**On the electron affinity, minimum direct gap and ionisation energy of films with (001) faces**

The following table gathers calculated electron affinity, minimum direct gap and ionisation energy for 8 films with (001) faces. The calculations were performed in VASP at the LDA level. The geometries used here are those obtained from an earlier relaxation with r2SCAN.

```
crystal	crystal structure	film	electron affinity (eV)	minimum direct gap (eV)	ionisation energy (eV)
CsReO4(001)	I4_1/amd	7.3 Å	3.32	4.29	7.6
ThGeO4(001)	I4_1/a	5.7 Å	3.25	3.67	6.9
GeO2(001)	P4_12_12	12.6 Å	6.15	2.11	8.3
AgCl(001)	–	11 Å, Ag at the surface	4.99	2.03	5.9
RuS2(001)	Pa-3	11.2 Å	4.40	0.95	5.3
Hf2N2O(001)	C2/c	9.6 Å	2.33	0.90	3.0
Pb3Se2S(001)	Immm	12.8 Å	4.09	0.86	4.9
GaAs(001)	Pa-3	10.4 Å	4.46	0.54	5.0
```

The extremes of minimum direct gap are found in CsReO4(001) (4.29 eV) and GaAs(001) (0.54 eV). Taken as a whole, the table shows the ionisation energy increasing with the minimum direct gap, albeit not in every case.

Compare Hf2N2O(001) with GaAs(001): the minimum direct gap is larger for Hf2N2O(001) (0.90 eV, against 0.54 eV), whereas the ionisation energy is lower (3.0 eV, against 5.0 eV). A mean minimum direct gap of 2.74 eV is found for the 4 crystals that contain oxygen, and one of 1.09 eV for the remaining crystals.